**Crystals that contain rubidium and their calculated band gaps**

The table below lists the band gaps of 13 crystals that contain rubidium, as calculated with LDA in FLEUR. Before these calculations, the crystal structures had been relaxed with a different method, PBEsol. While the other values are calculated, the mean atomic mass is simply obtained from the chemical formula.

| crystal | band gap (eV) | mean atomic mass (u) |
|---|---|---|
| RbNbO3 (Amm2) | 2.127 | 45.27 |
| Rb3CeF6 (Fm-3m) | 0.000 | 51.05 |
| RbYO2 (R-3m) | 3.505 | 51.59 |
| Rb2HgF4 (I4/mmm) | 1.721 | 63.93 |
| Rb4PF (P-6m2) | 0.000 | 65.31 |
| RbLaSn2S6 (P4/mmm) | 0.000 | 65.42 |
| Rb4PCl (P-6m2) | 0.000 | 68.05 |
| Rb2SnBr6 (Fm-3m) | 0.977 | 85.45 |
| RbLiI2 (P4/mmm) | 3.060 | 86.55 |
| RbPbBr3 (cubic perovskite) | 1.398 | 106.48 |
| CsRbSnI6 (F-43m) | 0.000 | 122.05 |
| Rb2PtTe2 (Immm) | 0.816 | 124.24 |
| CsRbPb2I6 (P4/mmm) | 1.177 | 139.42 |

If the crystals that contain tin are taken separately, their 3 values of band gap average 0.326 eV, whereas the others average 1.380 eV. The band gap gives little indication of the mean atomic mass here, since the two do not follow each other in any clear way.